This report covers 15 crystals that contain silicon. Their volume per atom, maximum zone-centre phonon frequency without LO shift and density were obtained from PBE calculations carried out with the unnamed code. Unlike the other columns, the mean atomic mass needs no calculation. It follows from the formula.

| crystal | structure | volume per atom (Å³) | mean atomic mass (u) | max. phonon at Γ, no LO shift (cm⁻¹) | density (g/cm³) |
|---|---|---|---|---|---|
| SiPb3Se | P3m1 | 31.5 | 146 | 207.0 | 7.68 |
| SiGe4Sn | P3m1 | 25.2 | 73 | 365.4 | 4.80 |
| ZrSi4Ge5 | I-4m2 | 23.4 | 57 | 378.4 | 4.03 |
| SiGe3 | R-3m | 22.9 | 61 | 450.3 | 4.46 |
| Si7Ge4Sn | Cm | 22.6 | 50 | 469.4 | 3.71 |
| Si7Sn | Pmm2 | 22.1 | 39 | 487.6 | 2.96 |
| Si7Sn | R3 | 19.9 | 39 | 458.9 | 3.29 |
| PrNi2Si2 | I4/mmm | 15.7 | 63 | 358.7 | 6.67 |
| Si5GeC2 | Cm | 15.5 | 30 | 675.9 | 3.18 |
| Si3GeSn2C4 | P3m1 | 14.8 | 44 | 783.9 | 4.96 |
| HgSiN2 | P3m1 | 12.7 | 64 | 1020.5 | 8.41 |
| NbSiC2 | P-4m2 | 12.5 | 36 | 682.7 | 4.82 |
| ZrSi5N8 | I-4 | 10.7 | 25 | 940.0 | 3.80 |
| SiGe2PbO8 | Pmmm | 10.6 | 42 | 829.4 | 6.62 |
| SiGe2SnO8 | Pmmm | 10.1 | 35 | 853.8 | 5.77 |

- Among these crystals, SiPb3Se has the lowest maximum zone-centre phonon frequency without LO shift, 207.0 cm⁻¹, while HgSiN2 has the highest maximum zone-centre phonon frequency without LO shift, 1020.5 cm⁻¹.
- The volume per atom and the maximum zone-centre phonon frequency without LO shift broadly run against each other here. Where the volume per atom is larger, the maximum zone-centre phonon frequency without LO shift is mostly lower.
- An example that breaks the trend is SiGe3, which has a larger volume per atom than PrNi2Si2 (22.9 Å³ and 15.7 Å³) but a maximum zone-centre phonon frequency without LO shift that is higher (450.3 cm⁻¹ and 358.7 cm⁻¹).
- We see the same kind of deviation for HgSiN2 relative to SiGe2PbO8. Its volume per atom is larger (12.7 Å³, compared with 10.6 Å³ for SiGe2PbO8), and still its maximum zone-centre phonon frequency without LO shift is higher, at 1020.5 cm⁻¹ as opposed to 829.4 cm⁻¹.
- With nearly equal volume per atom (12.7 Å³ and 12.5 Å³), HgSiN2 and NbSiC2 still end up with quite different values of the maximum zone-centre phonon frequency without LO shift, 1020.5 cm⁻¹ and 682.7 cm⁻¹.